## Band gap and density for a set of crystals of space group Cm that contain nitrogen

All values in the table are calculated. They cover the band gap and density of 10 crystals of space group Cm that contain nitrogen and come from PBE runs in the unnamed plane-wave code.

| crystal | band gap (eV) | density (g/cm³) |
|---|---|---|
| Si5N | 0.0 | 2.558 |
| ScAlN2 | 2.2 | 3.435 |
| Al8N5 | 0.0 | 2.834 |
| Zn2Ga3Si3N8 | 0.0 | 4.988 |
| Mg2Si3N3 | 0.0 | 2.591 |
| YAl3N4 | 2.4 | 3.767 |
| Al3B2N5 | 2.8 | 2.309 |
| RbP2N2 | 0.0 | 2.637 |
| Sc3Al5N8 | 3.4 | 3.303 |
| Ta2SN4 | 1.9 | 5.495 |

Averaged over the 3 crystals that contain silicon, the band gap is 0.0 eV. For the others it is 1.8 eV. The values give no clear sign that density and band gap are connected in this set.